Calculations with SCAN in GPAW provide the effective hole mass and effective electron mass of the 8 crystals that contain magnesium compiled below. Before these calculations, all structures were relaxed with PBE. Mean atomic masses were determined from the formulas and are not computed results.

<table>
<tr><th>crystal</th><th>structure</th><th>hole mass (mₑ)</th><th>electron mass (mₑ)</th><th>mean atomic mass (u)</th></tr>
<tr><td>MgHg3S4</td><td>Amm2</td><td>0.156</td><td>0.060</td><td>94.3</td></tr>
<tr><td>Mg2GeSnO6</td><td>R3</td><td>2.082</td><td>0.326</td><td>33.6</td></tr>
<tr><td>MgZn2CdSe4</td><td>P-42m</td><td>0.330</td><td>0.135</td><td>72.9</td></tr>
<tr><td>SrMg2As2</td><td>P-3m1</td><td>0.296</td><td>0.375</td><td>57.2</td></tr>
<tr><td>SrMg2Bi2</td><td>P-3m1</td><td>0.112</td><td>0.046</td><td>110.8</td></tr>
<tr><td>MgCd3Se2S2</td><td>P3m1</td><td>0.430</td><td>0.155</td><td>72.9</td></tr>
<tr><td>SrMg2Sb2</td><td>P-3m1</td><td>0.251</td><td>0.312</td><td>76.0</td></tr>
<tr><td>SrMg2P2</td><td>P-3m1</td><td>0.382</td><td>0.403</td><td>39.6</td></tr>
</table>

For the majority of entries, a larger effective hole mass is accompanied by a lower mean atomic mass. The tendency does not hold for MgCd3Se2S2 relative to SrMg2As2: with 0.430 mₑ against 0.296 mₑ, MgCd3Se2S2 has the larger effective hole mass, but its mean atomic mass of 72.9 u is higher than that of SrMg2As2, 57.2 u. The effective hole mass decreases monotonically along SrMg2P2 0.382 mₑ, SrMg2As2 0.296 mₑ, SrMg2Sb2 0.251 mₑ, SrMg2Bi2 0.112 mₑ, a series in which a single element is replaced by the next one down its group. The effective hole mass of Mg2GeSnO6, 2.082 mₑ, is the largest effective hole mass in the set. At the other end lies SrMg2Bi2, with 0.112 mₑ.